## The distance to the site's neighbours, change in volume per atom and substitution energy of point defects in crystals that contain tin

Using PET-OMat-S+D3(BJ) in UPET 0.3.1, we obtain the distance to the site's neighbours, change in volume per atom and substitution energy of 8 point defects in crystals that contain tin. The table below lists the results.

```
crystal    crystal structure                      defect  mean distance to neighbours (Å)  change in volume (%)  substitution energy (eV)
TiSnPb2O6               P4mm  Sc-doped, cell of 40 atoms                           2.1143                  0.33                      -4.1
Si4SnC5                  R3m  Ge-doped, cell of 40 atoms                           1.9472                 -1.67                      -1.8
BaSnO3      cubic perovskite  La-doped, cell of 40 atoms                           2.8253                 -0.42                      -1.4
ZrTiSn2O6                R3m  Hf-doped, cell of 40 atoms                           1.9971                 -0.37                      -0.4
PtSnSe2S2               P3m1  Ga-doped, cell of 24 atoms                           2.5562                 -2.54                       0.1
GeSnSe3S                P3m1  Bi-doped, cell of 24 atoms                           2.8433                  3.88                       0.2
ZrHfSnSe6               P3m1  Te-doped, cell of 36 atoms                           2.8703                  0.89                       0.8
ZrSn2Se5S               P3m1  Bi-doped, cell of 36 atoms                           2.8314                  0.76                       0.9
```

On the whole, the substitution energy rises with the distance to the site's neighbours, with some exceptions. An exception is Sc-doped TiSnPb2O6: its distance to the site's neighbours of 2.1143 Å is larger than that of Ge-doped Si4SnC5 (1.9472 Å), while its substitution energy of -4.1 eV is lower than that of Ge-doped Si4SnC5 (-1.8 eV).

Te-doped ZrHfSnSe6 has the largest distance to the site's neighbours in the table, 2.8703 Å, and Ge-doped Si4SnC5 has the smallest, 1.9472 Å. La-doped BaSnO3 and Bi-doped ZrSn2Se5S have nearly the same distance to the site's neighbours, 2.8253 Å and 2.8314 Å, but their substitution energy differs clearly: -1.4 eV against 0.9 eV. The 4 crystals that contain selenium have a mean distance to the site's neighbours of 2.7753 Å, the others a mean of 2.2210 Å.

Defect energies refer to neutral defects, with atoms exchanged with the pure elements.